This table holds mean nearest-neighbour distance, minimum optical phonon frequency and Fermi velocity for 7 crystals that contain lithium. The values come from PBE calculations run in VASP 6.6.1.

```
crystal             mean nearest-neighbour distance (Å)  min. optical phonon at Γ (cm⁻¹)  mean Fermi velocity (×10⁵ m/s)
Li2LuMg (Heusler)                                 3.052                           154.44                             3.1
Li2AlAg (Heusler)                                 2.715                           128.87                            10.3
Li2MgHg (Heusler)                                 2.859                           117.87                             9.9
Li3In (Cu3Au type)                                2.992                           190.24                             8.1
LiPd3 (Cu3Au type)                                2.743                           133.86                             3.1
LiCdAg2 (Heusler)                                 2.864                            84.14                            11.5
Li2GaAu (F-43m)                                   2.699                           123.90                            10.2
```

- There is a tendency for the Fermi velocity to be lower in crystals whose minimum optical phonon frequency is higher.
- An exception appears with Li2AlAg (minimum optical phonon frequency 128.87 cm⁻¹, Fermi velocity 10.3 ×10⁵ m/s) and Li2MgHg (minimum optical phonon frequency 117.87 cm⁻¹, Fermi velocity 9.9 ×10⁵ m/s): the crystal with the higher minimum optical phonon frequency, Li2AlAg, has the higher Fermi velocity.
- The minimum optical phonon frequency ranges from 84.14 cm⁻¹ for LiCdAg2 up to 190.24 cm⁻¹ for Li3In.